# Crystals that contain nickel: maximum atomic spin moment, density and density of states near the Fermi level

The rows hold 7 crystals that contain nickel. Their maximum atomic spin moment, density and density of states near the Fermi level are calculated values, obtained with r2SCAN in the unnamed code.

| crystal | max. spin moment of an atom (μB) | density (g/cm³) | DOS within 0.2 eV of the Fermi level (states/eV per atom) |
|---|---|---|---|
| LiNi8 (I4/mmm) | 0.7 | 8.332 | 1.15 |
| NiRuGe (P4/nmm) | 1.2 | 9.796 | 0.52 |
| CoNiPd4Sn2 (Pmmm) | 1.7 | 10.739 | 0.32 |
| MnAlNi2 (Heusler) | 3.7 | 6.909 | 0.67 |
| Al2CoNi (P4/mmm) | 1.0 | 6.191 | 0.52 |
| NiPt3 (Cu3Au type) | 1.0 | 18.703 | 1.33 |
| MnNi4Ge3 (Im-3m) | 3.9 | 8.622 | 0.39 |

At the top for density stands NiPt3, with 18.703 g/cm³. At the bottom stands Al2CoNi, with 6.191 g/cm³. No clear link between maximum atomic spin moment and density appears here.